For 11 crystals of three elements, the volume per atom and minimum direct gap were calculated with PBE+D3(BJ), using CP2K 2026.2, and are listed below.

```
crystal	volume per atom (Å³)	minimum direct gap (eV)
MgSiO3 (R-3)	9.00	5.887
GaInP2 (R3m)	23.00	0.622
Zn3Te2Se (P3m1)	26.67	0.587
Ga2InP3 (I-4m2)	22.10	1.118
AlPO4 (P3_221)	12.59	5.880
CdHgS2 (R3m)	25.72	0.173
ZnSiO3 (Cm)	10.14	1.015
GaAlN2 (P3m1)	11.03	2.836
InAlN2 (P-4m2)	12.94	1.134
LiAgF2 (Pmn2_1)	13.09	1.661
GaPO4 (I-4)	14.62	4.910
```

In the table, the volume per atom of Zn3Te2Se (26.67 Å³) is the largest, and that of MgSiO3 (9.00 Å³) the smallest. Ordering the crystals by minimum direct gap shows that the volume per atom is generally smaller where the minimum direct gap is larger. The tendency does not hold for GaPO4 compared with ZnSiO3. Although the minimum direct gap of GaPO4 is larger, at 4.910 eV against 1.015 eV, its volume per atom of 14.62 Å³ is larger than the 10.14 Å³ of ZnSiO3. A mean volume per atom of 11.59 Å³ is found for the 4 crystals that contain oxygen, compared with 19.22 Å³ for the rest. The minimum direct gap of Ga2InP3, 1.118 eV, is close to that of InAlN2, 1.134 eV. Their volumes per atom differ clearly: 22.10 Å³ against 12.94 Å³.